## Table of refractive index, Young's modulus and longitudinal speed of sound for crystals that contain vanadium

The refractive index, Young's modulus and longitudinal speed of sound in this table were calculated for 11 crystals that contain vanadium with PBEsol. The calculations were run in VASP 6.6.1.

```
crystal   structure  long-wavelength refractive index  Young's modulus (GPa)  longitudinal speed of sound (km/s)
MgTaVO6        Amm2                              1.83                   53.2                                4.62
VCu3Se3S        R3m                              2.91                   61.8                                3.82
Sr3V2O8        R-3m                              1.98                   97.5                                5.57
LaLuV2O8      I-4m2                              2.10                  116.7                                5.84
ScVO4          Cmcm                              2.12                  118.1                                6.59
BiVO4        P4/nbm                              2.83                  128.4                                5.25
YVO4       I4_1/amd                              2.08                  135.5                                6.93
Y2VAsO8       I-4m2                              1.99                  142.6                                6.78
Y2VPO8        I-4m2                              1.96                  148.6                                7.10
LuYV2O8         I-4                              2.29                  163.7                                6.34
Sr2VAlO6      Fm-3m                              2.51                  293.8                                8.03
```

At 2.91, the refractive index of VCu3Se3S is the highest listed here. The lowest value, 1.83, is that of MgTaVO6. The Young's modulus does not follow the refractive index in any clear way here.